**Films that contain thallium: calculated electron affinity and minimum direct gap**

We computed the electron affinity and minimum direct gap of 20 films that contain thallium with PBEsol in VASP 6.6.1. The values are listed below.

```json
[
  {"crystal": "In2TlP3(11-20)", "crystal structure": "P3m1", "film": "6.3 Å", "electron affinity (eV)": 4.54, "minimum direct gap (eV)": 0.96},
  {"crystal": "YTlS2(11-20)", "crystal structure": "R-3m", "film": "7.9 Å", "electron affinity (eV)": 2.90, "minimum direct gap (eV)": 2.16},
  {"crystal": "Tl3AsSe3(11-20)", "crystal structure": "R3m", "film": "14.7 Å", "electron affinity (eV)": 3.80, "minimum direct gap (eV)": 0.83},
  {"crystal": "Tl2BrCl(11-20)", "crystal structure": "R-3m", "film": "6.8 Å", "electron affinity (eV)": 3.47, "minimum direct gap (eV)": 1.83},
  {"crystal": "TlBiTeSe(11-20)", "crystal structure": "R3m", "film": "6.5 Å", "electron affinity (eV)": 4.17, "minimum direct gap (eV)": 0.41},
  {"crystal": "TlAgSe2(11-20)", "crystal structure": "R3m", "film": "6.5 Å", "electron affinity (eV)": 5.08, "minimum direct gap (eV)": 0.21},
  {"crystal": "KTlCl2(10-10)", "crystal structure": "P-3m1", "film": "15.0 Å", "electron affinity (eV)": 2.49, "minimum direct gap (eV)": 3.61},
  {"crystal": "Lu2Tl5Bi3Te10(11-20)", "crystal structure": "–", "film": "11 Å, Lu at the surface", "electron affinity (eV)": 4.04, "minimum direct gap (eV)": 0.74},
  {"crystal": "GaTlAsP(11-20)", "crystal structure": "P3m1", "film": "6.1 Å", "electron affinity (eV)": 4.74, "minimum direct gap (eV)": 0.87},
  {"crystal": "NaTlF2(11-20)", "crystal structure": "R-3m", "film": "7.0 Å", "electron affinity (eV)": 2.25, "minimum direct gap (eV)": 3.14},
  {"crystal": "TlBS3(010)", "crystal structure": "P2_1/c", "film": "17.6 Å", "electron affinity (eV)": 3.05, "minimum direct gap (eV)": 1.89},
  {"crystal": "ZnGaTlO4(11-20)", "crystal structure": "R3m", "film": "6.8 Å", "electron affinity (eV)": 5.42, "minimum direct gap (eV)": 0.68},
  {"crystal": "K2Tl3I5(110)", "crystal structure": "–", "film": "15 Å, K at the surface", "electron affinity (eV)": 3.15, "minimum direct gap (eV)": 2.20},
  {"crystal": "Tl2BiSbSe4(010)", "crystal structure": "C2/m", "film": "8.4 Å", "electron affinity (eV)": 3.60, "minimum direct gap (eV)": 1.17},
  {"crystal": "In3Tl2I5(001)", "crystal structure": "–", "film": "12 Å, Tl at the surface", "electron affinity (eV)": 3.53, "minimum direct gap (eV)": 1.57},
  {"crystal": "CaScTlN2(11-20)", "crystal structure": "R3m", "film": "3.4 Å", "electron affinity (eV)": 2.07, "minimum direct gap (eV)": 1.10},
  {"crystal": "TlI(110)", "crystal structure": "–", "film": "15 Å, Tl at the surface", "electron affinity (eV)": 3.92, "minimum direct gap (eV)": 1.68},
  {"crystal": "Sc2Tl5Bi3Te10(11-20)", "crystal structure": "–", "film": "11 Å, Sc at the surface", "electron affinity (eV)": 4.12, "minimum direct gap (eV)": 0.77},
  {"crystal": "TlBiTe2(11-20)", "crystal structure": "R-3m", "film": "4.5 Å", "electron affinity (eV)": 3.76, "minimum direct gap (eV)": 1.04},
  {"crystal": "InTlTe2(101)", "crystal structure": "I4/mcm", "film": "8.1 Å", "electron affinity (eV)": 3.97, "minimum direct gap (eV)": 1.07}
]
```

In most cases, a larger electron affinity goes together with a smaller minimum direct gap. The trend does not hold for K2Tl3I5(110) and CaScTlN2(11-20). Although K2Tl3I5(110) has the larger electron affinity of the two (3.15 eV against 2.07 eV), its minimum direct gap is larger than that of CaScTlN2(11-20) (2.20 eV against 1.10 eV). The tendency is broken again by In2TlP3(11-20) and Lu2Tl5Bi3Te10(11-20). For In2TlP3(11-20) we find a larger electron affinity than for Lu2Tl5Bi3Te10(11-20), namely 4.54 eV against 4.04 eV, and yet a minimum direct gap of 0.96 eV, which is larger than the 0.74 eV found for Lu2Tl5Bi3Te10(11-20). For the 4 crystals that contain selenium, the mean minimum direct gap comes to 0.65 eV. The other crystals give a mean of 1.58 eV.